# Band gap and effective electron mass for a set of crystals that contain oxygen

The table below lists the band gap and effective electron mass of 7 crystals that contain oxygen, calculated with MS1 in VASP 6.6.1. We did not relax the structures with the same method: that step was done with HSE06. The mean atomic mass is listed for reference and follows from the formula, not from any calculation.

| crystal | structure | mean atomic mass (u) | band gap (eV) | electron mass (mₑ) |
|---|---|---|---|---|
| ZrSnPb2O6 | Pmm2 | 72.0 | 2.994 | 0.4 |
| LaLu3Al4O12 | Im-3m | 48.2 | 3.553 | 0.5 |
| La3LuAl4O12 | Im-3m | 44.6 | 3.814 | 0.5 |
| BaHfAl2O6 | R32 | 46.6 | 3.561 | 0.6 |
| BaTiAl2O6 | R32 | 33.5 | 1.938 | 1.0 |
| BaZrAl2O6 | R32 | 37.9 | 3.563 | 1.3 |
| MgVO3 | Cmcm | 24.6 | 2.230 | 2.2 |

At the top of the range in effective electron mass sits MgVO3 with 2.2 mₑ, and at the bottom ZrSnPb2O6 with 0.4 mₑ. As a rule, the mean atomic mass tends to be lower where the effective electron mass is larger. An example that does not fit is BaHfAl2O6, whose effective electron mass (0.6 mₑ) is larger than that of La3LuAl4O12 (0.5 mₑ), although its mean atomic mass (46.6 u) is higher than that of La3LuAl4O12 (44.6 u). Replacing one element by the one below it in the same group does not move the effective electron mass in a single direction: BaTiAl2O6 1.0 mₑ, BaZrAl2O6 1.3 mₑ, BaHfAl2O6 0.6 mₑ.